Crystals that contain strontium compared by density, formation energy and volume per atom

The table below gives the density, formation energy and volume per atom of 16 crystals that contain strontium, calculated with MACE-MPA-0 in MACE 0.3.16.

```
crystal,structure,density (g/cm³),formation energy (eV/atom),volume per atom (Å³)
Ba3SrBiSb,Imm2,5.3,-0.8177,43.222
BaSrSn,Imm2,4.4,-0.4865,43.138
SrSe2,I4/mmm,4.3,-1.2305,31.797
Sr6SiGeO2,Pmma,4.3,-1.4300,25.670
SrPd2Sb2,I4/mmm,7.4,-0.7531,24.271
SrGa3,Cu3Au type,5.2,-0.2205,23.519
BaSrNi2S6,P-6m2,4.3,-0.8914,20.803
SrC2,I4/mmm,3.3,-0.0667,18.917
BaSrScBiO6,R3,6.4,-2.5611,14.838
Sr2HfTaO6,I4/m,7.7,-3.2662,13.641
SrNbO3,P4/mbm,5.6,-2.9194,13.460
BaSrTiSnO6,F-43m,6.1,-2.7947,13.380
Ba2SrTi3O9,Amm2,5.5,-3.2499,13.090
BaSrTiRuO6,P4mm,6.0,-2.5769,12.899
SrScGaO4,I4mm,5.0,-2.6539,12.661
SrTi2GeO6,P4/mmm,4.8,-2.6865,12.062
```

You will see that volume per atom and formation energy tend to rise together: where the volume per atom is larger, the formation energy is mostly higher as well. A counterexample is SrSe2, which has a larger volume per atom than SrC2 (31.797 Å³ against 18.917 Å³) and still a formation energy that is lower (-1.2305 eV/atom against -0.0667 eV/atom). Sr2HfTaO6 and SrScGaO4 likewise do not follow the tendency. With 13.641 Å³, Sr2HfTaO6 has the larger volume per atom (compared with 12.661 Å³ for SrScGaO4), but the formation energy of Sr2HfTaO6 is lower, -3.2662 eV/atom as opposed to -2.6539 eV/atom. The 9 crystals that contain oxygen have a mean volume per atom of 14.633 Å³. For the others the mean is 29.381 Å³.

Calculations of this kind do not show whether all of these crystals can be made. Some of them exist only on paper.